For 13 films that contain oxygen, we calculated the electron affinity, surface energy and minimum direct gap with PW91 as implemented in SIESTA.

```
crystal        crystal structure    film  electron affinity (eV)  surface energy (J/m²)  minimum direct gap (eV)
ZnO(10-10)              wurtzite   5.7 Å                    4.53                   1.00                    1.541
ZrSiO4(110)                F-43m   8.8 Å                    4.78                   1.43                    1.062
MgZnO2(11-20)               R-3m   6.0 Å                    3.53                   1.93                    1.072
TaInO4(010)                 P2/c  11.6 Å                    4.18                   0.76                    2.892
MgO(001)               rock salt   8.4 Å                    1.37                   1.01                    3.753
Mg2ZnO3(001)                Immm   9.1 Å                    2.72                   2.21                    1.378
BaO2(001)                 I4/mmm   6.9 Å                    1.57                   0.27                    2.643
Au2O3(010)                  Fdd2   9.7 Å                    6.32                   1.24                    0.201
Al2O3(100)                  C2/m  17.4 Å                    2.77                   0.85                    4.455
SnO2(100)                 rutile   7.2 Å                    6.55                   1.09                    1.298
YTaO4(010)                  P2/c   5.4 Å                    2.84                   0.63                    4.636
GeO2(0001)                P3_121  11.5 Å                    5.09                   0.60                    3.336
TiO2(001)               P4_2/mnm   4.4 Å                    3.92                   1.98                    1.399
```

- In most cases, the crystals with the higher surface energy have the smaller minimum direct gap.
- Mg2ZnO3(001) and Au2O3(010) run against this tendency. Mg2ZnO3(001) has the higher surface energy of the two (2.21 J/m² against 1.24 J/m²), yet its minimum direct gap is larger (1.378 eV against 0.201 eV).
- The comparison of Al2O3(100) with BaO2(001) also departs from the tendency. The surface energy is 0.85 J/m² for Al2O3(100) and 0.27 J/m² for BaO2(001), so it is higher for Al2O3(100). The minimum direct gap of Al2O3(100), 4.455 eV, is nonetheless larger than the 2.643 eV obtained for BaO2(001).